This table covers 16 sheets that contain selenium. Its columns give the energy above the bulk, mean nearest-neighbour distance and band gap, computed with vdW-DF-C09 using SIESTA 5.4.2.

```
crystal              form  energy above the bulk (J/m²)  mean nearest-neighbour distance (Å)  band gap (eV)
ZrTeSe       single layer                           0.4                                2.754           0.00
InSbSe3          2 layers                           0.4                                2.781           0.00
ZrSeS            3 layers                           0.5                                2.601           0.36
TaSeS            2 layers                           0.6                                2.515           0.00
ZrHf2Se3S3       2 layers                           0.4                                2.578           0.54
Mo2Te3Se     single layer                           0.5                                2.646           1.18
ZrHf2Se6         2 layers                           0.4                                2.669           0.41
PtSe2        single layer                           0.5                                2.536           1.31
Sn3Se2S4     single layer                           0.4                                2.632           0.92
MoSe2            3 layers                           0.5                                2.547           0.98
GeBi2Te2Se2  single layer                           0.4                                2.931           0.70
InSbTe2Se        2 layers                           0.5                                2.945           0.16
SnSeS            2 layers                           0.4                                2.651           0.70
GeBi2Te3Se   single layer                           0.5                                2.998           0.21
ScSbTe2Se    single layer                           0.6                                2.894           0.98
Sb2Te2Se     single layer                           0.5                                2.977           0.91
```

GeBi2Te2Se2 and InSbTe2Se almost match in mean nearest-neighbour distance: 2.931 Å against 2.945 Å. In band gap they differ clearly: 0.70 eV against 0.16 eV. For these crystals, the mean nearest-neighbour distance and the band gap show no clear link.